Computed band gaps for crystals with the cubic perovskite structure

I computed the band gaps for 8 crystals with the cubic perovskite structure with WC, using Quantum ESPRESSO, and collect the results in the following table. Before these calculations, I relaxed the crystal structures with r2SCAN. I obtained the mean atomic mass from the formula of each crystal, not from the calculations.

```
crystal	mean atomic mass (u)	band gap (eV)
CsPbBr3	116	1.6
KMgF3	24	7.2
KAgF3	41	0.0
KTaS3	63	0.0
SrSnO3	51	1.2
KTaSe3	91	0.0
BaFeO3	48	0.0
KTaO3	54	2.1
```

No clear tendency links the mean atomic mass to the band gap among these crystals.